# Table of Debye temperature, longitudinal speed of sound, elastic constant C11 and Poisson's ratio for crystals that contain zinc

This exercise uses 8 crystals that contain zinc. Their Debye temperature, longitudinal speed of sound, elastic constant C11 and Poisson's ratio come from calculations with PET-OMat-S in UPET 0.3.1.

```
crystal    structure  elastic Debye temperature (K)  longitudinal speed of sound (km/s)  C11 (GPa)  Poisson's ratio
ZnHg3Se4       P-43m                            167                                3.08         57           0.3345
LaZnAg         P-6m2                            177                                3.16         95           0.3474
ZnNi2Pb      Heusler                            167                                3.48        126           0.4306
Na2Zn2SeC       P4mm                            229                                3.85         91           0.3597
Zn4Te2SeS       P3m1                            243                                4.00         83           0.2963
Zn5HgS6         P3m1                            307                                4.75        102           0.2960
ZnO         wurtzite                            409                                5.78        181           0.3423
ZnSiN2           R3m                            661                                7.77        304           0.2625
```

Of all the crystals, ZnNi2Pb has the highest Poisson's ratio. It is 0.4306. At the other end stands ZnSiN2, with 0.2625. There is a trend. A higher Debye temperature tends to go with a lower Poisson's ratio. Not every pair follows the trend. Take Na2Zn2SeC and ZnHg3Se4, with a Debye temperature of 229 K and 167 K. The Poisson's ratio values are 0.3597 and 0.3345. So the Poisson's ratio of Na2Zn2SeC is higher, against the trend.